## The lattice parameter c, formation energy and volume per atom of crystals of space group I-42d that contain selenium

The values in the table are the lattice parameter c, formation energy and volume per atom of 10 crystals of space group I-42d that contain selenium, each calculated with LDA in CP2K 2026.2.

| crystal | c (Å) | formation energy (eV/atom) | volume per atom (Å³) |
|---|---|---|---|
| Mg2SeS | 11.54 | -1.3008 | 24.1 |
| Mg2TeSe | 12.29 | -0.9869 | 29.3 |
| Zn2SeS | 10.89 | -0.8106 | 20.2 |
| AlAgSe2 | 10.98 | -0.5933 | 23.5 |
| Cd2TeSe | 12.47 | -0.4454 | 30.4 |
| InCuSe2 | 11.51 | -0.4213 | 23.6 |
| GaAgSe2 | 11.06 | -0.4067 | 23.8 |
| InAgSe2 | 11.81 | -0.3639 | 26.7 |
| Hg2TeSe | 12.55 | -0.1695 | 30.9 |
| TlAgSe2 | 12.14 | -0.1390 | 27.8 |

Among these crystals, Hg2TeSe had the largest lattice parameter c, at 12.55 Å, and Zn2SeS the smallest, at 10.89 Å. Broadly, the crystals with the larger volumes per atom were also those with the larger lattice parameters c. The tendency did not hold for GaAgSe2 and InCuSe2. Although GaAgSe2 had the larger volume per atom, 23.8 Å³ against 23.6 Å³, its lattice parameter c was smaller (11.06 Å against 11.51 Å). Averaged over the 3 crystals that contain tellurium, the lattice parameter c came to 12.44 Å. For the others it was 11.42 Å.